### Crystals of space group R3m that contain sulfur: elastic constant C11 and density

The table below lists the elastic constant C11 and density of 13 crystals of space group R3m that contain sulfur, all calculated with MACE-MPA-0 in MACE. Whether all of these crystals can be made is a question such calculations do not answer, and a few exist only on paper.

```
crystal	C11 (GPa)	density (g/cm³)
HgPbTeS	31.8	6.52
Mg3PbS4	56.0	3.26
Pb4TeSeS2	71.5	7.62
Sn2Pb3Se4S	72.0	7.00
Mg2Hg2SeS3	79.9	4.97
Be3CdTe2S2	86.8	4.39
CrAgSeS	92.9	5.56
Be4CdTeS4	102.8	3.67
ZnS	115.1	4.00
CoAgSO	126.7	6.63
RbLuSO	134.4	6.10
Ga2CS	160.2	4.78
SrNb3S6	160.5	4.63
```

Set side by side, the elastic constants C11 and densities in the table do not follow each other in any obvious way.